**Band gaps calculated for crystals that contain gallium**

Listed here are 16 crystals that contain gallium together with their band gaps, which were obtained from GLLB-SC calculations in GPAW. For every crystal, the structure entering these calculations had first been relaxed with PBEsol. Unlike the other columns, the mean atomic mass comes from the formula alone, not from the calculations.

| crystal | band gap (eV) | mean atomic mass (u) |
|---|---|---|
| GaCuTe2 (I-42d) | 1.02 | 97.12 |
| AlGa3Sb4 (P3m1) | 0.40 | 90.40 |
| Al5GaSb6 (P3m1) | 1.03 | 77.93 |
| GaInAsP (Pm) | 1.03 | 72.61 |
| Ga2AsP (P3m1) | 1.59 | 61.34 |
| Ga2AsP (Cmm2) | 1.95 | 61.34 |
| TaGaO4 (I4_1/amd) | 6.27 | 52.44 |
| K2GaAgCl6 (Fm-3m) | 1.97 | 46.85 |
| Al2Ga3AsP4 (Cm) | 2.47 | 46.20 |
| Ga3InO6 (R3) | 4.23 | 42.00 |
| GaCuO2 (R-3m) | 2.09 | 41.32 |
| ScGa2InO6 (P-3m1) | 4.33 | 39.52 |
| Ga2O3 (Ia-3) | 4.62 | 37.49 |
| Ga3AlN4 (Cc) | 3.95 | 36.52 |
| MgZnAl3GaO8 (R3m) | 6.69 | 26.31 |
| GaHO2 (Pmn2_1) | 5.74 | 25.68 |

In most cases, a larger band gap goes together with a lower mean atomic mass. This does not hold for TaGaO4 compared with Ga3AlN4. With a larger band gap, 6.27 eV versus 3.95 eV, TaGaO4 nonetheless has a higher mean atomic mass, 52.44 u versus 36.52 u. Splitting the table into the 7 crystals that contain oxygen and the rest gives mean values of band gap of 4.85 eV and 1.71 eV, respectively. These calculations do not establish that all of the crystals can be made, and some of them exist only on paper.